**Calculated minimum direct gap and ionisation energy for films with (11-20) faces**

Below are the minimum direct gap and ionisation energy for 9 films with (11-20) faces, calculated with HSE06@PBE as implemented in GPAW. These calculations start from structures that had already been relaxed with LDA.

```
crystal	crystal structure	film	minimum direct gap (eV)	ionisation energy (eV)
LiNbO3(11-20)	R3c	7.6 Å	4.6	8.28
Li2ZrMoO6(11-20)	R-3	7.6 Å	3.9	7.90
BN(11-20)	wurtzite	7.7 Å	5.8	7.46
MgZn3O4(11-20)	P3m1	4.8 Å	3.7	7.22
MgCdS2(11-20)	P3m1	6.0 Å	3.7	6.85
GaBP2(11-20)	R3m	3.5 Å	2.3	6.09
SiGe3(11-20)	R3m	9.8 Å, H-capped	1.6	4.73
NaYAsBr(11-20)	R3m	16.5 Å	2.4	4.58
BaCa2Sb2(11-20)	P-3m1	7.6 Å	1.6	4.08
```

Crystals with a larger minimum direct gap tend to have a higher ionisation energy as well, though the trend is not strict. This does not hold for BN(11-20) and LiNbO3(11-20): the minimum direct gap of BN(11-20) is larger (5.8 eV compared with 4.6 eV), but its ionisation energy is lower, 7.46 eV against 8.28 eV.